**Calculated estimated Vickers hardness, mean nearest-neighbour distance and bulk modulus for crystals that contain aluminium**

We calculated estimated Vickers hardness, mean nearest-neighbour distance and bulk modulus for 18 crystals that contain aluminium. The runs used LDA in VASP. Results are in the table.

| crystal | estimated Vickers hardness (GPa) | mean nearest-neighbour distance (Å) | bulk modulus (GPa) |
|---|---|---|---|
| AlGaIn2Sb4 (P-4m2) | 3.9 | 2.6881 | 51.2 |
| AlGaIn2Sb3As (Pmm2) | 4.0 | 2.6052 | 53.0 |
| AlGaIn2Sb2As2 (Pmm2) | 4.2 | 2.5576 | 56.9 |
| AlGaIn2As4 (Pmm2) | 5.2 | 2.4895 | 66.9 |
| Al3SbAsP (P3m1) | 5.7 | 2.4359 | 70.3 |
| Al3SbP2 (P3m1) | 5.9 | 2.4012 | 74.4 |
| Al5SbAs2P2 (I-4m2) | 6.0 | 2.4267 | 75.7 |
| Al3Ga2As5 (R3m) | 6.4 | 2.4362 | 75.1 |
| Al2AsP (R3m) | 6.6 | 2.3797 | 82.1 |
| Al3Ga3As5P (P3m1) | 6.7 | 2.4138 | 77.5 |
| AlAs (Pa-3) | 6.7 | 2.4139 | 74.7 |
| Al4AsP3 (Amm2) | 6.9 | 2.3666 | 85.9 |
| AlP (zinc blende) | 7.1 | 2.3569 | 89.6 |
| Al2PN (P3m1) | 8.7 | 2.0132 | 121.7 |
| AlGa3P2N2 (Cmm2) | 10.3 | 2.0545 | 126.9 |
| AlBP2 (R3m) | 11.2 | 2.0657 | 111.7 |
| Al4PN3 (P-43m) | 12.9 | 1.9799 | 162.3 |
| AlBN2 (R3m) | 22.4 | 1.6440 | 264.2 |

AlBN2 has the highest bulk modulus in the table, at 264.2 GPa. AlGaIn2Sb4 has the lowest, at 51.2 GPa. In most cases, a higher estimated Vickers hardness goes with a higher bulk modulus. AlAs and Al5SbAs2P2 go against this. AlAs has the higher estimated Vickers hardness (6.7 GPa against 6.0 GPa), yet its bulk modulus is lower: 74.7 GPa against 75.7 GPa. Mean bulk modulus: 168.8 GPa for the 4 crystals that contain nitrogen, 74.6 GPa for the rest.